# Results for crystals of space group I-4m2: bulk modulus, elastic constant C33 and elastic constant C13

The values below are bulk modulus, elastic constant C33 and elastic constant C13 of 10 crystals of space group I-4m2, computed with PBE as implemented in GPAW.

| crystal | bulk modulus (GPa) | C33 (GPa) | C13 (GPa) |
|---|---|---|---|
| ZnCd2Te3 | 38 | 52.24 | 31.57 |
| Al3BiSb2 | 46 | 70.54 | 33.52 |
| Si2Ge3Pb | 56 | 90.21 | 37.21 |
| Al2GaSb2As | 54 | 81.63 | 38.40 |
| Si2Ge3Sn | 63 | 109.25 | 41.03 |
| Al2GaAsP2 | 76 | 117.55 | 55.10 |
| Al3AsP2 | 77 | 117.42 | 56.96 |
| In2BP3 | 79 | 147.35 | 58.40 |
| YCoCuP2 | 135 | 206.48 | 98.44 |
| ZrGeO4 | 170 | 246.11 | 128.44 |

Of all entries, ZrGeO4 has the highest bulk modulus, 170 GPa, and ZnCd2Te3 the lowest, 38 GPa. In this table, elastic constant C13 and bulk modulus tend to rise together. Compare Al2GaSb2As and Si2Ge3Pb: the elastic constant C13 is 38.40 GPa for Al2GaSb2As and 37.21 GPa for Si2Ge3Pb, yet the bulk modulus of Al2GaSb2As, 54 GPa, is lower than that of Si2Ge3Pb, 56 GPa.